**On the lattice parameter a, elastic constant C44, Young's modulus and bulk modulus of crystals of space group P-4m2**

The table lists lattice parameter a, elastic constant C44, Young's modulus and bulk modulus for 11 crystals of space group P-4m2, calculated with PBEsol in ABINIT 10.8.3.

```
crystal      a (Å)  C44 (GPa)  Young's modulus (GPa)  bulk modulus (GPa)
GaAlSb2     4.3450         38                   76.2                52.3
MgHgSe2     4.3003         21                   39.5                48.9
MgCdSe2     4.2639         22                   41.2                49.5
Ga2SbAs     4.1649         44                   87.7                59.2
Si5Sn3      4.1325         50                  101.9                67.8
MgHgS2      4.1125         25                   45.4                58.8
MgZnSe2     4.0785         27                   54.1                55.4
Al2Ga3InP6  3.9058         59                  116.3                82.0
GaAlP2      3.8591         63                  124.6                87.3
ScInN2      3.4985         61                  119.7               140.9
YGaN2       3.4597         27                   91.3               137.4
```

The Young's modulus spans from 39.5 GPa for MgHgSe2 to 124.6 GPa for GaAlP2. Crystals whose Young's modulus is higher tend to have a higher elastic constant C44 as well. One case against the tendency is YGaN2 versus GaAlSb2: Young's modulus 91.3 GPa against 76.2 GPa, but elastic constant C44 27 GPa against 38 GPa, so the elastic constant C44 of YGaN2 is lower. The Young's modulus drops steadily down the group (MgZnSe2 54.1 GPa, MgCdSe2 41.2 GPa, MgHgSe2 39.5 GPa).